## Results for crystals of space group P2_1/c: formation energy and volume per atom

Calculations with PBE+U in VASP give the formation energy and volume per atom listed below for 9 crystals of space group P2_1/c.

```
crystal,formation energy (eV/atom),volume per atom (Å³)
Mn2Fe2PbO8,-1.62,12.42
Cs6Cr2O7,-1.88,24.51
La2FeCoO6,-2.75,12.29
La2VCdO6,-3.01,13.73
V2Fe4O9,-1.81,11.68
K2Li4Mn2O5,-1.79,14.62
K2MnFeF8,-2.91,14.98
Ho2VFeO6,-3.10,11.50
Li6Cr2O7,-2.20,8.89
```

Of all crystals listed, Cs6Cr2O7 has the largest volume per atom (24.51 Å³), while Li6Cr2O7 has the smallest (8.89 Å³). Within this table, the formation energy and the volume per atom appear to be unrelated.